## Computed net spin moment per atom, mean nearest-neighbour distance and density in crystals that contain cobalt

Here are the net spin moment per atom, mean nearest-neighbour distance and density I got for 8 crystals that contain cobalt. All values were calculated in VASP with r2SCAN.

| crystal | net moment per atom (μB) | mean nearest-neighbour distance (Å) | density (g/cm³) |
|---|---|---|---|
| Ti4Al3CoCu8 (P4/mmm) | 0.3 | 2.5523 | 6.505 |
| CoNiCu2 (Pmm2) | 0.6 | 2.4734 | 9.193 |
| CoF2 (P4_2/mnm) | 0.0 | 2.0007 | 4.657 |
| Co3NiRu (R3m) | 1.3 | 2.4892 | 9.696 |
| Rb2NaCoF6 (Fm-3m) | 0.4 | 2.1660 | 4.145 |
| CaCoSi2O6 (C2/c) | 0.3 | 1.7300 | 3.794 |
| Co2B (I4/mcm) | 0.9 | 2.1166 | 8.285 |
| NbAlCo2 (Heusler) | 0.5 | 2.5679 | 7.572 |

Co3NiRu had the largest net spin moment per atom in the table (1.3 μB), and CoF2 had the smallest net spin moment per atom (0.0 μB). Crystals with a larger net spin moment per atom mostly had a higher density as well. One exception was Rb2NaCoF6: its net spin moment per atom was larger than that of Ti4Al3CoCu8 (0.4 μB against 0.3 μB), yet its density was lower (4.145 g/cm³ against 6.505 g/cm³).